Crystals of space group P3m1: band gap and lattice parameter a

Using vdW-DF2 in SIESTA, we obtain the band gap and lattice parameter a of 7 crystals of space group P3m1. The table below lists the results.

| crystal | band gap (eV) | a (Å) |
|---|---|---|
| HfTi2CN2 | 0.00 | 3.178 |
| GaAlN2 | 2.37 | 3.231 |
| ScAlN2 | 3.08 | 3.377 |
| La2LuScO6 | 3.36 | 3.814 |
| MgZn3Se2S2 | 1.24 | 4.063 |
| Zn3CdSe2S2 | 0.38 | 4.091 |
| Zn3HgSe2S2 | 0.00 | 4.098 |

We find no clear connection between the band gap and the lattice parameter a of these crystals. The 3 crystals that contain sulfur have a mean band gap of 0.54 eV, the others a mean of 2.20 eV.